Below are the mean nearest-neighbour distance and density of 7 crystals of space group P6_3/mmc. The values come from MACE-MPA-0 calculations done in MACE 0.3.16, not from measurement.

| crystal | mean nearest-neighbour distance (Å) | density (g/cm³) |
|---|---|---|
| HgBiO2 | 2.35 | 9.22 |
| Fe2Mo | 2.45 | 9.40 |
| Mn3W2Si | 2.46 | 12.49 |
| Ti2Al | 2.68 | 4.09 |
| BaNbS3 | 2.69 | 4.59 |
| RbFeCl3 | 2.70 | 3.12 |
| RbInS2 | 2.85 | 4.23 |

As a rule, the mean nearest-neighbour distance tends to be smaller where the density is higher. Against the tendency, the mean nearest-neighbour distance of Mn3W2Si is larger than that of HgBiO2 (2.46 Å against 2.35 Å), even though Mn3W2Si has the higher density (12.49 g/cm³ against 9.22 g/cm³). Of all entries, RbInS2 has the largest mean nearest-neighbour distance (2.85 Å), while HgBiO2 has the smallest (2.35 Å).